For 11 crystals of space group P6_3mc, the band gap and density given here were computed at the vdW-DF-C09 level using SIESTA.

| crystal | band gap (eV) | density (g/cm³) |
|---|---|---|
| TaNbCN | 0.000 | 11.285 |
| LaAuSn | 0.000 | 9.890 |
| LaAuGe | 0.000 | 9.768 |
| BaReO3 | 0.000 | 8.289 |
| TaSeS | 0.000 | 8.124 |
| SrReO3 | 0.000 | 7.683 |
| HgS | 0.000 | 7.469 |
| SnTeSe | 0.000 | 6.361 |
| MoSeS | 0.681 | 6.145 |
| GaSe | 0.736 | 4.973 |
| CdS | 1.190 | 4.787 |

There is a general tendency for the band gap to decrease as the density increases, with some departures from it.